# Calculated effective electron mass, band gap, volume per atom and effective hole mass of crystals of space group P3m1

The table lists the effective electron mass, band gap, volume per atom and effective hole mass of 12 crystals of space group P3m1, calculated with AM05 in SIESTA 5.4.2.

| crystal | electron mass (mₑ) | band gap (eV) | volume per atom (Å³) | hole mass (mₑ) |
|---|---|---|---|---|
| AlBN2 | 0.494 | 4.1 | 8.248 | 0.833 |
| GaBN2 | 0.403 | 3.4 | 8.631 | 0.700 |
| MgBeO2 | 0.398 | 4.4 | 9.663 | 1.270 |
| InBN2 | 0.169 | 0.8 | 10.527 | 0.367 |
| Ga3AlN4 | 0.199 | 2.3 | 11.253 | 0.524 |
| Cd4SiGeO8 | 0.245 | 1.0 | 13.707 | 1.426 |
| Zn2CdS3 | 0.154 | 1.6 | 21.552 | 0.409 |
| Zn5Hg3S8 | 0.104 | 0.7 | 21.901 | 0.370 |
| Zn6Se5S | 0.122 | 1.6 | 22.008 | 0.320 |
| SiGe2SnO8 | 0.391 | 2.2 | 22.137 | 2.400 |
| BeCd3Te2Se2 | 0.093 | 0.6 | 28.788 | 0.229 |
| ZnHgPbSe3 | 0.158 | 0.8 | 29.608 | 0.587 |

On the whole, the crystals whose volume per atom is larger are those whose effective electron mass is smaller. One counterexample is SiGe2SnO8, whose volume per atom of 22.137 Å³ is larger than that of InBN2 (10.527 Å³), although its effective electron mass, 0.391 mₑ, is larger than the 0.169 mₑ of InBN2.